# Formation energy, minimum direct gap and mean nearest-neighbour distance computed for crystals of space group R-3 that contain oxygen

This table lists the formation energy, minimum direct gap and mean nearest-neighbour distance of 7 crystals of space group R-3 that contain oxygen, calculated with r2SCAN in the unnamed plane-wave code.

```json
[
  {"crystal": "Al2O3", "formation energy (eV/atom)": -3.232, "minimum direct gap (eV)": 6.92, "mean nearest-neighbour distance (Å)": 1.85},
  {"crystal": "ScAlO3", "formation energy (eV/atom)": -3.523, "minimum direct gap (eV)": 5.12, "mean nearest-neighbour distance (Å)": 1.92},
  {"crystal": "ScGaO3", "formation energy (eV/atom)": -2.925, "minimum direct gap (eV)": 4.97, "mean nearest-neighbour distance (Å)": 1.97},
  {"crystal": "Lu2CdSiO6", "formation energy (eV/atom)": -2.956, "minimum direct gap (eV)": 4.34, "mean nearest-neighbour distance (Å)": 1.92},
  {"crystal": "ScInO3", "formation energy (eV/atom)": -2.824, "minimum direct gap (eV)": 4.10, "mean nearest-neighbour distance (Å)": 2.08},
  {"crystal": "AlBiO3", "formation energy (eV/atom)": -2.267, "minimum direct gap (eV)": 3.87, "mean nearest-neighbour distance (Å)": 1.93},
  {"crystal": "Li2TaVO6", "formation energy (eV/atom)": -2.650, "minimum direct gap (eV)": 1.86, "mean nearest-neighbour distance (Å)": 1.90}
]
```

Values of the minimum direct gap lie between 1.86 eV, for Li2TaVO6, and 6.92 eV, for Al2O3. As a tendency, the minimum direct gap is smaller for crystals whose formation energy is higher. Al2O3 and ScAlO3 run against the tendency: with a formation energy of -3.232 eV/atom against -3.523 eV/atom, Al2O3 has the higher formation energy, whereas its minimum direct gap, 6.92 eV against 5.12 eV, is larger.